For 12 crystals that contain titanium, the phonon-limited resistivity at 300 K and Fermi velocity were calculated with r2SCAN in the unnamed plane-wave code and collected in the table below.

<table>
<tr><th>crystal</th><th>structure</th><th>resistivity from phonons at 300 K (μΩ cm)</th><th>mean Fermi velocity (×10⁵ m/s)</th></tr>
<tr><td>TiW3</td><td>P4/mmm</td><td>7.33</td><td>5.916</td></tr>
<tr><td>TiNbMo2</td><td>F-43m</td><td>13.37</td><td>5.247</td></tr>
<tr><td>TiTaW2</td><td>P4/mmm</td><td>13.91</td><td>4.923</td></tr>
<tr><td>Ti2AlC</td><td>R3m</td><td>14.10</td><td>4.357</td></tr>
<tr><td>TiW2</td><td>I4/mmm</td><td>14.87</td><td>4.339</td></tr>
<tr><td>TiB</td><td>Cmcm</td><td>15.07</td><td>4.186</td></tr>
<tr><td>TiAlAg2</td><td>P4mm</td><td>16.59</td><td>4.301</td></tr>
<tr><td>Ti2AlN</td><td>R-3m</td><td>22.29</td><td>3.542</td></tr>
<tr><td>TiAlCuRh</td><td>F-43m</td><td>47.46</td><td>3.079</td></tr>
<tr><td>TiNbC2</td><td>P-3m1</td><td>49.54</td><td>5.216</td></tr>
<tr><td>TiS</td><td>NiAs type</td><td>51.88</td><td>2.705</td></tr>
<tr><td>TiAlCuW</td><td>F-43m</td><td>73.37</td><td>2.140</td></tr>
</table>

At the two ends of the range of Fermi velocity stood TiW3 with 5.916 ×10⁵ m/s and TiAlCuW with 2.140 ×10⁵ m/s. Where the phonon-limited resistivity at 300 K was higher, the Fermi velocity was mostly lower. Not every pair followed it. TiNbC2 had a higher phonon-limited resistivity at 300 K than TiB (49.54 μΩ cm against 15.07 μΩ cm), but a Fermi velocity of 5.216 ×10⁵ m/s, which was higher than the 4.186 ×10⁵ m/s of TiB. The mean Fermi velocity was 3.484 ×10⁵ m/s for the 5 crystals that contain aluminium and 4.647 ×10⁵ m/s for the rest.